**Computed maximum shift of a host atom, maximum gap near the Fermi level and defect formation energy for a set of lithium interstitials**

We calculated the maximum shift of a host atom, maximum gap near the Fermi level and defect formation energy of 7 lithium interstitials with PBEsol, using the unnamed code, and the results are collected in the following table.

```
crystal	crystal structure	defect	max. shift of a host atom (Å)	max. gap near the Fermi level (eV)	defect formation energy (eV)
Si9Ge	Cm	Li interstitial, cell of 31 atoms	0.09	0.57	0.10
AlN	wurtzite	Li interstitial, cell of 49 atoms	0.15	4.05	3.66
ScInN2	R-3m	Li interstitial, +1.6% biaxial strain in the (0001) plane, cell of 29 atoms	0.26	2.07	2.80
Ba2MgP2	Ibam	Li interstitial, cell of 31 atoms	0.34	0.77	0.29
Ba2ZrHfO6	P4/mmm	Li interstitial, cell of 31 atoms	0.39	3.39	1.69
LiHS	Ama2	Li interstitial, cell of 49 atoms	0.61	3.14	0.73
HC2N3	Cmc2_1	Li interstitial, cell of 73 atoms	0.81	4.07	2.91
```

Of all entries, the Li interstitial in HC2N3 shows the largest maximum gap near the Fermi level, 4.07 eV, and the Li interstitial in Si9Ge the smallest, 0.57 eV. The defect formation energy tends to be higher where the maximum gap near the Fermi level is larger, although the trend is not strict. One departure from the trend involves the Li interstitial in Ba2ZrHfO6 and the Li interstitial in ScInN2: the Li interstitial in Ba2ZrHfO6 has the larger maximum gap near the Fermi level of the two (3.39 eV versus 2.07 eV) but the lower defect formation energy (1.69 eV versus 2.80 eV). Averaged over the 3 crystals that contain nitrogen, the maximum gap near the Fermi level is 3.40 eV, and over the others 1.97 eV.